Point defects in crystals that contain oxygen: gap between filled and empty levels, maximum shift of a host atom, outward shift of the neighbours and defect formation energy

Calculations with PBEsol, performed in VASP, yield the gap between filled and empty levels, maximum shift of a host atom, outward shift of the neighbours and defect formation energy of the 16 point defects in crystals that contain oxygen listed below.

```
crystal,crystal structure,defect,gap between filled and empty levels (eV),max. shift of a host atom (Å),mean outward shift of neighbours (Å),defect formation energy (eV)
MgZn3O4,I-42m,"Mg-on-Zn antisite (site 1 of 2), cell of 32 atoms",1.40,0.02,0.0,-2.4
ZrHfO4,P-4m2,"Zr-on-Hf antisite, cell of 24 atoms",4.15,0.02,0.0,0.3
ScAlIn2O6,R3,"Sc-on-In antisite (site 1 of 2), cell of 40 atoms",3.01,0.06,0.0,-4.8
Mg4ZnCdO6,P-3m1,"Zn-on-Cd antisite, cell of 48 atoms",2.36,0.10,-0.1,-0.6
AlGaIn2O4,P-3m1,"In-on-Ga antisite, cell of 32 atoms",0.00,0.12,0.1,1.7
MgZnGe2O6,R3,"Ge-on-Mg antisite, cell of 40 atoms",1.43,0.12,0.1,5.2
ScAlGa2O6,Cm,"Sc-on-Ga antisite (site 2 of 2), cell of 30 atoms",3.54,0.17,0.1,-3.9
HfTi4Pb5O15,Cm,"Pb vacancy (site 4 of 5), cell of 24 atoms",0.00,0.19,0.1,4.8
CdO,zinc blende,"O vacancy, cell of 31 atoms",1.08,0.25,-0.3,2.4
LiGaSiO4,C2/m,"O vacancy (4-fold site), cell of 27 atoms",2.56,0.26,-0.2,5.2
MnCr2O4,I4_1md,"O vacancy (site 2 of 2), cell of 27 atoms",0.72,0.26,-0.1,4.8
MgZn4Cd3O8,P3m1,"O vacancy (next to 3 Cd and 1 Zn), cell of 31 atoms",0.67,0.31,-0.3,2.2
Na2TaNbO6,R-3,"Nb vacancy, cell of 39 atoms",0.00,0.33,0.0,17.9
MoPO5,P4/n,"O vacancy (1-fold site), cell of 27 atoms",0.27,0.53,0.5,4.4
ZrTi2Pb3O9,Pm,"Pb vacancy (8-fold site), cell of 29 atoms",0.91,0.69,0.2,3.7
LaYO3,P2/m,"La vacancy, cell of 29 atoms",0.00,1.77,0.4,11.2
```

The defect formation energy and the maximum shift of a host atom tend to rise together across the table. An exception is the Ge-on-Mg antisite in MgZnGe2O6 compared with the O vacancy in MgZn4Cd3O8. Although the Ge-on-Mg antisite in MgZnGe2O6 has the higher defect formation energy, 5.2 eV against 2.2 eV, its maximum shift of a host atom of 0.12 Å is smaller than the 0.31 Å of the O vacancy in MgZn4Cd3O8. Another case of this kind concerns the O vacancy in LiGaSiO4 and the Pb vacancy in ZrTi2Pb3O9. Although the defect formation energy of the O vacancy in LiGaSiO4 (5.2 eV) is higher than that of the Pb vacancy in ZrTi2Pb3O9 (3.7 eV), the maximum shift of a host atom of the O vacancy in LiGaSiO4, 0.26 Å, is smaller than the 0.69 Å found for the Pb vacancy in ZrTi2Pb3O9.

All defects considered are neutral. Their energies are given for exchange of atoms with the pure elements.